# Calculation results for crystals of space group R3m, density of states near the Fermi level and volume per atom

The table lists the density of states near the Fermi level and volume per atom of 18 crystals of space group R3m. All values were calculated with PBE in CP2K.

```
crystal,DOS within 0.2 eV of the Fermi level (states/eV per atom),volume per atom (Å³)
Nb3V3Fe2,0.80,14.3
VGaGeC,0.64,15.8
Ta2Nb2SiC3,0.54,12.8
TaNbV3Mn,0.49,14.6
ZrTaC2,0.38,15.1
ZrHfNO,0.35,12.0
Li2Sn2C3,0.35,14.6
InB4Sb5,0.26,21.9
Al4SnC2,0.23,15.8
Si3Sn2Pb2C3,0.22,19.2
In2CO,0.21,17.3
Ga2CO,0.13,12.9
Si3Ge5Pb2,0.13,26.3
Ga3In2As4N,0.11,23.5
Ge9Pb,0.09,25.9
Si3Pb,0.09,25.4
Si7C,0.05,17.8
Al2In3Sb4P,0.05,32.1
```

The volume per atom tends to fall as the density of states near the Fermi level rises. It is mostly smaller where the density of states near the Fermi level is higher. VGaGeC and Ga2CO break the tendency. With 0.64 states/eV per atom, the density of states near the Fermi level of VGaGeC is higher than the 0.13 states/eV per atom of Ga2CO. Its volume per atom, 15.8 Å³, is larger than the 12.9 Å³ of Ga2CO.

The tendency fails for Si3Ge5Pb2 and Si7C too. With 0.13 states/eV per atom against 0.05 states/eV per atom, Si3Ge5Pb2 has the higher density of states near the Fermi level. Its volume per atom, 26.3 Å³, is larger than the 17.8 Å³ found for Si7C. Of the crystals listed, 3 contain vanadium. Their density of states near the Fermi level averages 0.64 states/eV per atom, against 0.21 states/eV per atom for the others. Whether all of these crystals can be made is not shown by such calculations. Some have never been more than hypothetical.